For this exercise we computed the distance to the site's neighbours and change in volume per atom of 8 point defects in crystals that contain tungsten with PBEsol, using Quantum ESPRESSO 7.5, and collected the results in the following table.

```
crystal    crystal structure                      defect  mean distance to neighbours (Å)  change in volume (%)
ReWO6                 P4/mmm                    16.7% Cl                             2.34                21.306
Hf2Ti2WC5                R3m                       20% B                             2.30                 2.082
WO3                   P4/nmm                      25% Nb                             1.97                 1.815
W                        bcc                    12.5% Nb                             2.74                 1.162
Ta3WSi2                   C2                      25% As                             2.62                 1.058
TaNbW2                  P2/m                    12.5% Zr                             2.81                 0.532
WMo7                   Im-3m  Au-doped, cell of 32 atoms                             2.78                 0.275
WMoSi3Ge                  Cm                    16.7% Ga                             2.65                -0.022
```

The distance to the site's neighbours is largest for TaNbW2 with 12.5% Zr, at 2.81 Å, and smallest for WO3 with 25% Nb, at 1.97 Å. There is a general tendency in the table for the distance to the site's neighbours to decrease as the change in volume per atom increases.

You can see an exception in ReWO6 with 16.7% Cl and WO3 with 25% Nb: ReWO6 with 16.7% Cl has the larger change in volume per atom of the two, 21.306 % compared with 1.815 %, and still its distance to the site's neighbours (2.34 Å) is larger than that of WO3 with 25% Nb (1.97 Å). You will find one more exception when you look at TaNbW2 with 12.5% Zr and WMoSi3Ge with 16.7% Ga: the change in volume per atom of TaNbW2 with 12.5% Zr is larger, 0.532 % against -0.022 %, while its distance to the site's neighbours is still larger, 2.81 Å compared with 2.65 Å.